Comparing density and mean nearest-neighbour distance among crystals of space group Imm2 that contain tin

The following table gives calculated values for the density and mean nearest-neighbour distance of 12 crystals of space group Imm2 that contain tin. The calculations were carried out in tblite with GFN1-xTB. Only the mean atomic mass is not a calculated quantity here, as it follows from the formula.

```
crystal     mean atomic mass (u)  density (g/cm³)  mean nearest-neighbour distance (Å)
Ge3Sn                      84.15            5.349                                 2.51
Si2GeSn2                   73.24            4.608                                 2.51
Si3Ge10Sn3                 72.92            4.797                                 2.48
SiGe4Sn                    72.89            4.806                                 2.50
Si2Ge3Sn                   65.46            4.419                                 2.48
Si5Ge7Sn2                  63.30            4.316                                 2.47
Si5Ge10Sn                  61.59            4.265                                 2.47
Si5Ge3Sn2                  59.57            4.043                                 2.47
Si4Ge4SnC                  53.36            4.256                                 2.33
Si7GeSn2                   50.66            3.511                                 2.45
Si4GeSn                    50.61            3.523                                 2.45
Si4SnC5                    29.11            4.164                                 1.92
```

Of the crystals in the table, Ge3Sn has the highest density, 5.349 g/cm³, and Si7GeSn2 has the lowest, 3.511 g/cm³. In most cases, a crystal whose mean atomic mass is higher also has a density that is higher. Not every crystal fits this picture. For Si2GeSn2 the mean atomic mass is 73.24 u, which is higher than the 72.89 u of SiGe4Sn, but for SiGe4Sn the density is 4.806 g/cm³, and that of Si2GeSn2, 4.608 g/cm³, is lower. At first sight one might expect Si2GeSn2, with its heavier atoms, to be the denser crystal. It is not, because each atom occupies more space: 26.392 Å³ for Si2GeSn2 against 25.185 Å³ for SiGe4Sn. Since density is mean atomic mass over volume per atom, this difference in volume decides the comparison. A further exception concerns Si7GeSn2 and Si4SnC5: Si7GeSn2 has the higher mean atomic mass (50.66 u against 29.11 u), yet its density is lower than that of Si4SnC5 (3.511 g/cm³ against 4.164 g/cm³). Density is mean atomic mass over volume per atom, and both quantities matter. The atoms of Si7GeSn2 are heavier than those of Si4SnC5, but they also occupy more space, 23.958 Å³ against 11.608 Å³. This larger volume per atom is what makes Si7GeSn2 the less dense of the two.